# Calculated density and mean nearest-neighbour distance of crystals of two elements

For 12 crystals of two elements, the density and mean nearest-neighbour distance were calculated with r2SCAN0, using VASP 6.6.1, and are collected in the following table. The mean atomic mass in the table was not calculated but follows from the formula of each crystal.

```
crystal	structure	mean atomic mass (u)	density (g/cm³)	mean nearest-neighbour distance (Å)
BeO	zinc blende	12.51	3.08	1.64
AlN	zinc blende	20.49	3.32	1.88
Mg2Si	antifluorite	25.56	2.03	2.73
Mg2Ge	antifluorite	40.41	3.16	2.75
GaP	zinc blende	50.35	4.19	2.35
La2O3	P-3m1	65.16	6.67	2.43
GaAs	wurtzite	72.32	5.38	2.44
InAs	wurtzite	94.87	5.66	2.62
CdSe	wurtzite	95.69	5.58	2.64
GaSb	zinc blende	95.74	5.63	2.64
HgS	zinc blende	116.33	7.56	2.55
PbS	rock salt	119.63	7.52	2.98
```

The highest density in the table is found for HgS (7.56 g/cm³), and the lowest for Mg2Si (2.03 g/cm³). A tendency can be seen for the mean atomic mass to be higher where the density is higher. This does not hold for La2O3 and CdSe. The density of La2O3 is higher (6.67 g/cm³ against 5.58 g/cm³), but its mean atomic mass is lower, at 65.16 u against 95.69 u. The atoms of CdSe occupy more room than those of La2O3 (28.500 Å³ against 16.231 Å³ per atom). As density is the mean atomic mass over the volume per atom, this is why CdSe is the less dense crystal even though its atoms are heavier.